### Crystals of space group R-3c: minimum direct gaps

Here are 7 crystals of space group R-3c. The columns show minimum direct gaps. These are calculated values. The method is G0W0@PBEsol, and the program is VASP. These calculations used fixed structures. They had been relaxed earlier with PBEsol. The atomic mass column needs no calculation. The formula fixes it.

\begin{tabular}{lrr}
\hline
crystal & minimum direct gap (eV) & mean atomic mass (u) \\
\hline
In2S3 & 1.4 & 65.16 \\
Sc2O3 & 6.6 & 27.58 \\
Al2S3 & 3.8 & 30.03 \\
Al2O3 & 8.8 & 20.39 \\
YAlO3 & 7.3 & 32.78 \\
Ga2O3 & 4.8 & 37.49 \\
In2O3 & 2.4 & 55.53 \\
\hline
\end{tabular}

Compare the mean atomic mass with the minimum direct gap. Crystals with a higher mean atomic mass mostly have a smaller minimum direct gap. This is a tendency, not a rule. An exception is YAlO3 compared with Sc2O3. Its mean atomic mass is higher: 32.78 u versus 27.58 u. Its minimum direct gap is larger: 7.3 eV versus 6.6 eV.

Averages help here. The 3 crystals that contain aluminium reach a mean minimum direct gap of 6.6 eV. The rest give a mean of 3.8 eV. Among these crystals, Al2O3 has the largest minimum direct gap. In2S3 has the smallest one.